The table below lists the electron affinity and minimum direct gap of 14 films that contain phosphorus, all calculated with PBEsol in Quantum ESPRESSO.

```
crystal             crystal structure                    film  electron affinity (eV)  minimum direct gap (eV)
GaIn2P3(100)                    I-4m2                  10.1 Å                   4.276                     1.12
Al3Ga2As3P2(100)                 Imm2                   7.9 Å                   4.297                     1.43
GaAlP2(010)                    Pmc2_1                  13.3 Å                   3.910                     1.52
AlInSbP(11-20)                   P3m1                   6.4 Å                   4.434                     1.06
Si2P2S(010)                    Cmc2_1                   9.4 Å                   4.365                     1.28
Cd2Si2AsP3(11-20)                   –  8 Å, As at the surface                   4.564                     0.67
Al2SbP(11-20)                    P3m1                   4.1 Å                   3.869                     1.78
InP(110)                  zinc blende                  10.4 Å                   4.191                     1.10
AlGaIn3P5(11-20)                  R3m                   6.1 Å                   4.834                     0.68
Al3GaIn2As3P3(010)                 Cm                   6.1 Å                   4.819                     0.54
InBP2(11-20)                      R3m                   3.6 Å                   4.236                     1.19
In3As2P(100)                     Imm2                   6.4 Å                   4.590                     0.87
AlBPN(11-20)                     P3m1                   7.9 Å                   3.526                     1.70
Al3GaSb3P(010)                     Cm                   8.5 Å                   4.233                     1.10
```

At one end of the range stands AlGaIn3P5(11-20), with an electron affinity of 4.834 eV, and at the other AlBPN(11-20), with 3.526 eV. On the whole, the electron affinity is smaller where the minimum direct gap is larger, although the trend is not strict. Not every pair follows this pattern. Although Al3Ga2As3P2(100) has a larger minimum direct gap than InP(110), 1.43 eV versus 1.10 eV, its electron affinity of 4.297 eV is larger than that of InP(110), which is 4.191 eV.